## Calculated effective electron mass and effective hole mass for crystals that contain tellurium

Here we have 8 crystals that contain tellurium, and the table gives their effective electron mass and effective hole mass as we calculate them with AM05 in Quantum ESPRESSO. One column is not a calculated result: the mean atomic mass, which we read off the formula.

| crystal | electron mass (mₑ) | hole mass (mₑ) | mean atomic mass (u) |
|---|---|---|---|
| Cd2TeSe (P-4m2) | 0.047 | 0.123 | 107.85 |
| ZnCdTeSe (Pmm2) | 0.065 | 0.147 | 96.09 |
| ZnCd2Te3 (I-4m2) | 0.066 | 0.158 | 112.17 |
| Zn2TeSe (P-4m2) | 0.088 | 0.191 | 84.33 |
| MgBeCd2Te4 (P3m1) | 0.122 | 0.307 | 96.07 |
| MgZn2BeTe4 (P3m1) | 0.138 | 0.327 | 84.31 |
| MgTe (rock salt) | 0.213 | 0.435 | 75.95 |
| ZnBeTe2 (P3m1) | 0.344 | 0.305 | 82.40 |

The table shows a clear tendency. Crystals whose effective electron mass is larger mostly have an effective hole mass that is larger too. Take ZnBeTe2 and MgZn2BeTe4. The effective electron mass of ZnBeTe2 is larger, 0.344 mₑ against 0.138 mₑ, but its effective hole mass, 0.305 mₑ, is smaller than that of MgZn2BeTe4, 0.327 mₑ. The effective hole mass runs from 0.123 mₑ for Cd2TeSe up to 0.435 mₑ for MgTe.

These results leave open whether every crystal in the list can be made, and some of them exist only on paper.